For 13 crystals of space group Cm that contain nitrogen, the table gives the Young's modulus, volume per atom and bulk modulus that PET-MAD-S 1.6 calculations in UPET yield. The mean atomic mass in the table follows from the formula rather than from the calculations.

| crystal | Young's modulus (GPa) | mean atomic mass (u) | volume per atom (Å³) | bulk modulus (GPa) |
|---|---|---|---|---|
| Hf2Nb3CN4 | 345 | 70.37 | 11.39 | 240.82 |
| Ga6SbAs3N2 | 112 | 66.07 | 19.27 | 84.27 |
| Zr3HfC2N2 | 386 | 63.02 | 12.47 | 221.81 |
| Zr5HfCN5 | 347 | 59.72 | 12.23 | 209.32 |
| TaNb3N5 | 339 | 58.86 | 11.23 | 259.88 |
| ScGa2In3N6 | 171 | 51.08 | 13.92 | 150.89 |
| Ga6SbN5 | 159 | 50.84 | 13.62 | 130.08 |
| Ba2Ti2N3F3 | 129 | 46.94 | 14.46 | 79.40 |
| Al2GaSbN2 | 174 | 45.58 | 14.67 | 125.21 |
| YSc3InN5 | 303 | 40.86 | 12.27 | 176.43 |
| Y2ScAlGaN5 | 164 | 38.95 | 11.87 | 171.73 |
| YAl3Ga2N6 | 218 | 32.78 | 11.86 | 179.04 |
| Ga2B3N5 | 495 | 24.19 | 7.81 | 288.79 |

Of all entries, Ga2B3N5 has the highest Young's modulus, at 495 GPa, and Ga6SbAs3N2 the lowest Young's modulus, at 112 GPa. The Young's modulus and the bulk modulus tend to rise together: a higher Young's modulus usually comes with a higher bulk modulus.

The tendency does not hold for Zr3HfC2N2 and TaNb3N5. Although Zr3HfC2N2 has a higher Young's modulus (386 GPa against 339 GPa), its bulk modulus is lower than that of TaNb3N5 (221.81 GPa against 259.88 GPa). Another exception comes from Al2GaSbN2 and Y2ScAlGaN5. The Young's modulus of Al2GaSbN2 is higher (174 GPa versus 164 GPa), yet Al2GaSbN2 has a lower bulk modulus than Y2ScAlGaN5, with 125.21 GPa compared with 171.73 GPa.